Below are the elastic constant C13 and volume per atom of 14 crystals that contain niobium. All values were calculated with PET-OMAD-S in UPET 0.3.1.

```
crystal             C13 (GPa)  volume per atom (Å³)
ZrNbB4 (P6/mmm)        141.86                  9.54
NbVCN (P3m1)           160.59                  9.84
Nb6C5N (P-31m)         155.70                 10.85
NbVPC (R3m)            173.55                 12.25
TiNbN2 (R3m)           180.02                 12.42
Ti3Nb3Al2C4 (P3m1)     104.15                 12.77
Ta2Nb2CN (P3m1)        162.05                 13.47
NbAlWC (P6_3mc)        135.88                 13.70
Nb5Al2C3 (R-3m)        119.89                 13.71
Ta2Nb2BC (P-3m1)       119.27                 14.07
NbSi2SnC2 (P3m1)        85.80                 14.66
Ti2NbAl10W3 (P4mm)      89.60                 15.24
NbPbC2 (P-3m1)          17.50                 16.69
NbCu3Se4 (I-42m)        67.68                 21.13
```

The volume per atom of NbCu3Se4, 21.13 Å³, is the largest value in the table, and that of ZrNbB4, 9.54 Å³, is the smallest. The volume per atom and the elastic constant C13 tend to move in opposite directions: a larger volume per atom usually goes with a lower elastic constant C13.

Compared with ZrNbB4, TiNbN2 has a larger volume per atom (12.42 Å³ against 9.54 Å³) but a higher elastic constant C13 (180.02 GPa against 141.86 GPa), which runs against the trend. On average, the volume per atom is 11.64 Å³ for the 4 crystals that contain nitrogen and 14.38 Å³ for the rest.